The mean nearest-neighbour distance, band gap and surface energy of films with (11-20) faces

The table below lists the mean nearest-neighbour distance, band gap and surface energy of 15 films with (11-20) faces, all calculated with PBEsol in GPAW.

```
crystal            crystal structure    film  mean nearest-neighbour distance (Å)  band gap (eV)  surface energy (J/m²)
Tl(11-20)                        hcp  10.3 Å                               3.2878          0.000                    0.4
MnHgTe2(11-20)                   R3m   9.1 Å                               2.6845          0.000                    0.3
InCuAgSn(11-20)                 P3m1   4.3 Å                               2.6007          0.000                    0.8
Ge2TeSe(11-20)                   R3m   6.1 Å                               2.5600          0.453                    0.5
Zn2HgTe2Se(11-20)               P3m1   6.4 Å                               2.5465          1.401                    0.2
AlInSbP(11-20)                  P3m1   8.5 Å                               2.4627          1.319                    0.5
GeS(11-20)                       R3m  16.9 Å                               2.4463          0.557                    0.4
Al2SbP(11-20)                    R3m   4.1 Å                               2.3862          1.811                    0.6
LiNbS3(11-20)                    R-3   6.1 Å                               2.3280          0.919                    0.4
ZnCuS2(11-20)                   P3m1   3.7 Å                               2.1668          0.000                    0.5
Al2TeC(11-20)                    R3m   9.1 Å                               2.1038          0.422                    0.5
HfTiC(11-20)                     R3m   4.7 Å                               2.0794          0.000                    3.0
InN(11-20)                  wurtzite   3.5 Å                               2.0507          1.091                    1.2
MgZnO2(11-20)                   R-3m   4.5 Å                               2.0090          0.293                    2.0
HfSiC2(11-20)                    R3m   8.2 Å                               1.9318          0.728                    1.6
```

As a broad tendency, the crystals with the larger mean nearest-neighbour distance are those with the lower surface energy, but the tendency admits exceptions. InCuAgSn(11-20) is an exception: its mean nearest-neighbour distance is larger than that of LiNbS3(11-20) (2.6007 Å against 2.3280 Å), yet its surface energy is higher, 0.8 J/m² against 0.4 J/m².